The following table gives calculated density, bulk modulus and mean nearest-neighbour distance for 10 crystals that contain tellurium. The calculations used PBEsol and were carried out in CP2K. The mean atomic mass follows from the formula, so it does not depend on the method used.

| crystal | structure | density (g/cm³) | bulk modulus (GPa) | mean atomic mass (u) | mean nearest-neighbour distance (Å) |
|---|---|---|---|---|---|
| CdPbTe2 | R-3m | 7.679 | 49.26 | 143.7 | 3.09 |
| GeTe | NiAs type | 6.068 | 51.11 | 100.1 | 3.02 |
| SnPb3TeSe3 | Cm | 7.553 | 42.49 | 138.1 | 3.02 |
| CdTe2 | Pa-3 | 6.656 | 46.13 | 122.5 | 2.87 |
| Cd4HgTe5 | R3m | 6.114 | 42.32 | 128.8 | 2.83 |
| Ge7Te6Se | R3 | 6.011 | 40.90 | 96.6 | 2.79 |
| RhTe | NiAs type | 9.411 | 134.04 | 115.3 | 2.74 |
| Cd2TeSe | R3m | 5.638 | 45.94 | 107.8 | 2.70 |
| RhTe | wurtzite | 8.033 | 53.08 | 115.3 | 2.55 |
| LiInTeO | Pmm2 | 5.175 | 35.75 | 66.3 | 2.29 |

The table shows a positive tendency between density and bulk modulus. A higher density mostly comes with a higher bulk modulus. SnPb3TeSe3 and GeTe go against this tendency. The density of SnPb3TeSe3 (7.553 g/cm³) is higher than that of GeTe (6.068 g/cm³), yet its bulk modulus (42.49 GPa) is lower than the bulk modulus of GeTe (51.11 GPa). The highest bulk modulus in the table belongs to RhTe (NiAs type), and the lowest bulk modulus belongs to LiInTeO.